**The band gap, density and volume per atom of crystals of space group R3m**

The table below lists the band gap, density and volume per atom of 11 crystals of space group R3m, all calculated with OFR2 in VASP 6.6.1.

| crystal | band gap (eV) | density (g/cm³) | volume per atom (Å³) |
|---|---|---|---|
| AlGaSbAs | 0.0 | 4.738 | 25.7 |
| BaPbO3 | 0.0 | 8.265 | 15.8 |
| BaNiCu2 | 0.0 | 6.706 | 20.0 |
| AlBSbAs | 0.0 | 4.619 | 21.1 |
| ZrTiCN | 0.0 | 6.170 | 11.1 |
| ZrNbCN | 0.0 | 7.508 | 11.6 |
| AlCdAsSe | 1.3 | 4.859 | 25.1 |
| GaAl3As4 | 1.4 | 4.127 | 22.7 |
| ScCdPS | 2.0 | 3.635 | 25.2 |
| AlCdPS | 2.0 | 3.780 | 22.2 |
| BaTiO3 | 2.4 | 6.075 | 12.7 |

The largest volume per atom in the table belongs to AlGaSbAs (25.7 Å³), while ZrTiCN has the smallest (11.1 Å³). In general, the density is lower where the volume per atom is larger, with some exceptions. The comparison of AlGaSbAs with AlCdPS runs against this pattern. Although AlGaSbAs has a larger volume per atom (25.7 Å³ versus 22.2 Å³), its density of 4.738 g/cm³ is higher than that of AlCdPS (3.780 g/cm³). AlGaSbAs takes up more volume per atom than AlCdPS, yet it is denser. The reason is the mean atomic mass, which is 73.3 u for AlGaSbAs and 50.6 u for AlCdPS. Grouping the table shows a difference in volume per atom: a mean of 23.4 Å³ for the 5 crystals that contain aluminium, and 16.1 Å³ for the rest.